Computed minimum direct gaps for crystals that contain sulfur

This report covers 7 crystals that contain sulfur. Their minimum direct gaps were obtained from PBE+D3 calculations carried out in Quantum ESPRESSO and are given in the following table. Prior to these calculations, the crystal structures had been relaxed with r2SCAN. The column for mean atomic mass requires no calculation, since it is determined by the formula.

```
crystal  structure  minimum direct gap (eV)  mean atomic mass (u)
ZnS           P3m1                    2.159                 48.72
Sn2TeS3         C2                    1.500                 76.87
Cs2S3       Cmc2_1                    1.440                 72.40
CdZnS2        Ima2                    1.399                 60.48
K2S3        Cmc2_1                    1.376                 34.88
AgGaS2       I-42d                    1.086                 60.43
InAgS2       I-42d                    0.419                 71.70
```

At the upper end of the range, ZnS reaches a minimum direct gap of 2.159 eV. At the lower end stands InAgS2, with 0.419 eV. Within this set of crystals, the minimum direct gap gives no reliable indication of the mean atomic mass. CdZnS2 and K2S3 have nearly the same minimum direct gap (1.399 eV and 1.376 eV) but clearly different values of mean atomic mass (60.48 u and 34.88 u).